The shear modulus, mean nearest-neighbour distance and elastic constant C12 in this table were calculated for 10 crystals of three elements with SevenNet-0. The calculations were run in SevenNet 0.13.0.

| crystal | structure | shear modulus (GPa) | mean nearest-neighbour distance (Å) | C12 (GPa) |
|---|---|---|---|---|
| Co4NiGe | P-6m2 | 54 | 2.329 | 178 |
| MgIn2O4 | spinel | 50 | 2.100 | 102 |
| HfSnO3 | cubic perovskite | 75 | 2.244 | 97 |
| In3TlN4 | P3m1 | 42 | 2.195 | 85 |
| SrSnO3 | cubic perovskite | 79 | 2.227 | 76 |
| Cr2NiS4 | spinel | 28 | 2.239 | 71 |
| CdGeP2 | I-42d | 21 | 2.421 | 52 |
| NaBiF4 | R-3m | 23 | 2.359 | 39 |
| Ba3HfO5 | I4/mcm | 26 | 2.318 | 28 |
| Cs2ClF | R-3m | 7 | 3.221 | 14 |

The shear modulus is highest for SrSnO3 and lowest for Cs2ClF, with values of 79 GPa and 7 GPa. Taken as a whole, the table shows a tendency for the shear modulus to be higher in crystals whose elastic constant C12 is higher.

For MgIn2O4 (elastic constant C12 102 GPa, shear modulus 50 GPa) and SrSnO3 (elastic constant C12 76 GPa, shear modulus 79 GPa), the tendency fails: the higher elastic constant C12 belongs to MgIn2O4, yet its shear modulus is lower. Among the 4 crystals that contain oxygen, the shear modulus averages 58 GPa, while the others average 29 GPa.